The maximum atomic spin moments given below for 13 crystals that contain manganese come from calculations with PBE+U in VASP. The mean atomic mass is not a result of the calculations but follows directly from the formula.

| crystal | structure | mean atomic mass (u) | max. spin moment of an atom (μB) |
|---|---|---|---|
| SrMn4O6 | P-4m2 | 36.7 | 4.03 |
| Mg4Mn6O13 | I-43m | 27.6 | 3.93 |
| Nb2MnFe2O8 | C2/c | 37.0 | 4.61 |
| MnZnSi2O6 | C2/c | 27.2 | 4.65 |
| Cs2TiMn3F12 | R-3m | 39.2 | 4.67 |
| Mg4MnO5 | P3m1 | 23.2 | 4.57 |
| VMn4FeO8 | C2/m | 32.5 | 4.61 |
| MnZnNi4O8 | F-43m | 34.5 | 4.07 |
| MnAlGaO4 | Imma | 30.8 | 4.59 |
| Na2MnGeO4 | Pc | 29.7 | 4.58 |
| Ca3Mn2InO8 | Pmm2 | 33.8 | 3.50 |
| Li2La2Mn3O10 | I4/mmm | 36.3 | 3.12 |
| Mn7SbO12 | Cm | 34.9 | 4.04 |

At one end of the range sits Cs2TiMn3F12, whose maximum atomic spin moment is 4.67 μB, and at the other end sits Li2La2Mn3O10, with 3.12 μB. Within this table, the maximum atomic spin moment and the mean atomic mass show no clear relation to each other. Mg4MnO5 and MnAlGaO4 differ little in maximum atomic spin moment, at 4.57 μB and 4.59 μB, but clearly in mean atomic mass, at 23.2 u and 30.8 u.